The table below lists ionisation energy, electron affinity and band gap for 12 films with (001) faces, all calculated at the PBEsol level with CP2K 2026.2. Before these calculations, all structures were relaxed with r2SCAN.

| crystal | crystal structure | film | ionisation energy (eV) | electron affinity (eV) | band gap (eV) |
|---|---|---|---|---|---|
| SrZrO3(001) | Pnma | 11.5 Å | 5.77 | 2.01 | 3.76 |
| Hf2N2O(001) | C2/c | 4.8 Å | 2.56 | 2.04 | 0.52 |
| BaO2(001) | I4/mmm | 6.8 Å | 4.39 | 2.07 | 2.32 |
| BaTeO3(001) | P2_1/m | 20.3 Å | 5.04 | 2.43 | 2.61 |
| Si3Ge2(001) | C2/m | 5.4 Å, H-capped | 5.29 | 3.12 | 2.17 |
| BaCuO2(001) | Cmcm | 4.0 Å | 3.85 | 3.30 | 0.55 |
| YNbO4(001) | P2/c | 5.3 Å | 7.40 | 3.34 | 4.06 |
| ZnSi2SnO6(001) | C2/c | 7.7 Å | 6.21 | 3.36 | 2.85 |
| SiO2(001) | C2/c | 3.4 Å | 8.43 | 3.65 | 4.78 |
| NbAlO4(001) | C2/m | 12.3 Å | 6.91 | 3.69 | 3.22 |
| RuS2(001) | Pa-3 | 11.2 Å | 5.14 | 4.27 | 0.87 |
| AuO(001) | C2/c | 5.1 Å | 6.20 | 5.99 | 0.20 |

The highest ionisation energy in the table belongs to SiO2(001), at 8.43 eV, and the lowest to Hf2N2O(001), at 2.56 eV. As a rule, a higher ionisation energy goes along with a larger band gap in this table. The trend does not hold for AuO(001) and BaO2(001). Although AuO(001) has the higher ionisation energy (6.20 eV against 4.39 eV), its band gap is smaller: 0.20 eV against 2.32 eV.